### Computed minimum direct gap and ionisation energy for a set of single layers that contain oxygen

Calculations with HSE06@PBE in GPAW 26.7.0 supply the minimum direct gap and ionisation energy of the 11 single layers that contain oxygen shown below. These calculations start from structures that had been relaxed with PBEsol.

| crystal | minimum direct gap (eV) | ionisation energy (eV) |
|---|---|---|
| Zn2In2O5 | 2.9 | 9.395 |
| PdSeO3 | 3.0 | 6.452 |
| ZnSeO4 | 3.7 | 9.408 |
| CdH2O2 | 3.9 | 5.691 |
| SnO2 | 4.9 | 9.697 |
| HfSnO3 | 5.0 | 6.188 |
| As2O3 | 5.5 | 6.924 |
| SnSO4 | 5.6 | 8.767 |
| ZnWO4 | 5.7 | 8.976 |
| Na2SnH6O6 | 5.7 | 7.399 |
| ZrHfO4 | 6.7 | 9.056 |

For the crystals listed, knowledge of the minimum direct gap gives little indication of the ionisation energy. The ionisation energy ranges from 5.691 eV for CdH2O2 to 9.697 eV for SnO2.